## Band gaps for a set of crystals that contain oxygen

With r2SCAN in VASP 6.6.1, the band gaps were calculated for 15 crystals that contain oxygen. The table collects the results. Before these calculations, the crystal structures had been relaxed with PBE. Of the listed quantities, only the mean atomic mass is not a calculated result, since the formula fixes it.

```
crystal,structure,band gap (eV),mean atomic mass (u)
KNb2BiO6,Pmm2,0.0,53.0
NaNO2,Imm2,2.8,17.2
WMo3O8,Cmmm,0.0,50.0
LaYAl2O6,I-42m,4.2,37.8
NaLiCuW2O8,P1,1.3,45.3
KLaRu2O6,P4/mmm,0.0,47.6
CaNi2O4,Cmcm,0.0,31.6
Rb2WO4,spinel,5.0,59.8
Mg4NbInO8,I-4,3.2,30.9
HfWO4,I-4m2,0.0,71.1
CaTi2O4,Cmcm,0.0,28.5
MgZrAl2O6,R32,4.3,26.5
YTaO4,Cmmm,3.1,55.6
ZrHfTi2O8,Pm,2.5,41.1
SrRuO3,P4/mmm,0.0,47.3
```

No clear connection between mean atomic mass and band gap can be seen in these data.